Computed effective electron mass and band gap of crystals that contain iodine

We calculated effective electron mass and band gap for 15 crystals that contain iodine with PBEsol in VASP 6.6.1, and the results are collected in the table below. All structures used here come from an earlier relaxation with PBE.

```json
[
  {"crystal": "CsSrICl2", "structure": "P4mm", "electron mass (mₑ)": 0.38, "band gap (eV)": 4.31},
  {"crystal": "BaSr3I4F4", "structure": "I4mm", "electron mass (mₑ)": 0.34, "band gap (eV)": 4.12},
  {"crystal": "BaSrI2F2", "structure": "Imma", "electron mass (mₑ)": 0.34, "band gap (eV)": 4.12},
  {"crystal": "Ba3SrI4F4", "structure": "I4mm", "electron mass (mₑ)": 0.58, "band gap (eV)": 4.09},
  {"crystal": "CsSrI2Cl", "structure": "Pm", "electron mass (mₑ)": 0.34, "band gap (eV)": 3.76},
  {"crystal": "CsSrI3", "structure": "P1", "electron mass (mₑ)": 0.33, "band gap (eV)": 3.54},
  {"crystal": "Na3LiI4", "structure": "R-3m", "electron mass (mₑ)": 0.27, "band gap (eV)": 3.53},
  {"crystal": "Na3ICl2", "structure": "P-3m1", "electron mass (mₑ)": 0.36, "band gap (eV)": 2.84},
  {"crystal": "LiPbIO", "structure": "C2/m", "electron mass (mₑ)": 0.49, "band gap (eV)": 2.34},
  {"crystal": "CsCdIF2", "structure": "Pmmm", "electron mass (mₑ)": 0.35, "band gap (eV)": 2.05},
  {"crystal": "Tl3ICl2", "structure": "P-6m2", "electron mass (mₑ)": 0.26, "band gap (eV)": 1.97},
  {"crystal": "Na3AuI4", "structure": "R-3m", "electron mass (mₑ)": 0.28, "band gap (eV)": 1.34},
  {"crystal": "Cs2SnPbICl5", "structure": "Pmmm", "electron mass (mₑ)": 0.25, "band gap (eV)": 1.11},
  {"crystal": "Cs2SnPbI3Cl3", "structure": "Pmmm", "electron mass (mₑ)": 0.19, "band gap (eV)": 0.97},
  {"crystal": "Cs2RbGe3I9", "structure": "P-3m1", "electron mass (mₑ)": 0.10, "band gap (eV)": 0.58}
]
```

Sorting by band gap mostly sorts by effective electron mass as well: crystals with a larger band gap generally show a larger effective electron mass. Compare BaSr3I4F4 with LiPbIO: BaSr3I4F4 has the larger band gap, 4.12 eV against 2.34 eV, and still its effective electron mass is smaller, 0.34 mₑ against 0.49 mₑ. CsSrI3 and CsCdIF2 do not follow the trend either. The band gap of CsSrI3 is larger (3.54 eV versus 2.05 eV), while its effective electron mass is smaller (0.33 mₑ versus 0.35 mₑ for CsCdIF2). The band gap hardly differs between BaSrI2F2 (4.12 eV) and Ba3SrI4F4 (4.09 eV), while the effective electron mass clearly does (0.34 mₑ and 0.58 mₑ).